We calculate the transverse speed of sound and bulk modulus of 10 crystals that contain tellurium with PBEsol, using the unnamed code, and collect the results in the table below.

```
crystal       structure  transverse speed of sound (km/s)  bulk modulus (GPa)
HgCdTe2              Cm                               1.4                41.6
CdAu2GeTe4        I-42m                               1.4                52.4
GaInTe5             I-4                               1.7                20.9
PtTeS             F-43m                               1.7                46.3
Zn2HgTe3         P6_3mc                               1.7                46.3
Ga2CdTe4            I-4                               1.7                30.4
PdTe2         CdI2 type                               1.9                68.8
BeCu2GeTeSe3         P1                               2.4                69.3
Sr3TeO6             R-3                               2.8               101.8
Zr6TeSe5          P-62m                               3.2               124.8
```

Among the crystals, Zr6TeSe5 reaches the highest bulk modulus with 124.8 GPa, while GaInTe5 shows the lowest bulk modulus with 20.9 GPa. Crystals with a higher transverse speed of sound mostly have a higher bulk modulus as well. GaInTe5 departs from this tendency. Its transverse speed of sound is higher than that of CdAu2GeTe4 (1.7 km/s against 1.4 km/s), but its bulk modulus is lower (20.9 GPa against 52.4 GPa).